Overview of maximum shift of a host atom, defect formation energy and outward shift of the neighbours in point defects in crystals that contain selenium

Each row below is one of 12 point defects in crystals that contain selenium, with its maximum shift of a host atom, defect formation energy and outward shift of the neighbours as calculated by UPET 0.3.1 using PET-OMat-S.

| crystal | crystal structure | defect | max. shift of a host atom (Å) | defect formation energy (eV) | mean outward shift of neighbours (Å) |
|---|---|---|---|---|---|
| SnSeS | R3m | Se-on-Sn antisite (site 2 of 2), cell of 24 atoms | 0.056 | 1.88 | -0.04 |
| Cd4SeS3 | Pmm2 | Se vacancy, cell of 31 atoms | 0.710 | 2.59 | -0.20 |
| Ga2SeS | – | S-on-Se antisite, sheet, cell of 32 atoms | 0.047 | -0.13 | -0.03 |
| MgZn3Se2S2 | P3m1 | Mg vacancy, cell of 31 atoms | 0.156 | 4.07 | -0.13 |
| Pb8Te4Se3S | C2/m | Te vacancy (site 1 of 2), cell of 31 atoms | 0.169 | 1.98 | 0.05 |
| MgCd5Se3S3 | Pm | Se vacancy (next to 4 Cd), cell of 23 atoms | 0.636 | 2.64 | -0.26 |
| ZnCdSeS | Pmm2 | Zn vacancy, cell of 31 atoms | 0.202 | 3.44 | -0.06 |
| TaNbWSe4S2 | – | Se vacancy (site 2 of 4), sheet, cell of 26 atoms | 0.146 | 2.56 | 0.07 |
| NiSe2 | Pa-3 | Ni vacancy, cell of 23 atoms | 0.072 | 0.81 | 0.06 |
| GaAuGeSe4 | I-4 | Ge-on-Se antisite, cell of 35 atoms | 0.212 | 1.55 | -0.01 |
| Cr4InAgSe8 | F-43m | Se vacancy (next to 3 Cr and 1 In), cell of 27 atoms | 0.757 | 2.15 | -0.12 |
| Zn3Te2Se | P3m1 | Te-on-Se antisite (site 2 of 2), cell of 36 atoms | 0.153 | 0.36 | 0.13 |

Among the crystals in the table, the Mg vacancy in MgZn3Se2S2 has the highest defect formation energy at 4.07 eV, and the S-on-Se antisite in Ga2SeS has the lowest at -0.13 eV. Crystals with a larger outward shift of the neighbours tend to have a lower defect formation energy, though not in every case. An example that goes the other way: the outward shift of the neighbours of the Se vacancy in TaNbWSe4S2 (0.07 Å) is larger than that of the S-on-Se antisite in Ga2SeS (-0.03 Å), and still the Se vacancy in TaNbWSe4S2 has a higher defect formation energy, 2.56 eV compared with -0.13 eV. Averaged over the 3 crystals that contain cadmium, the defect formation energy is 2.89 eV. For the remaining crystals it is 1.69 eV.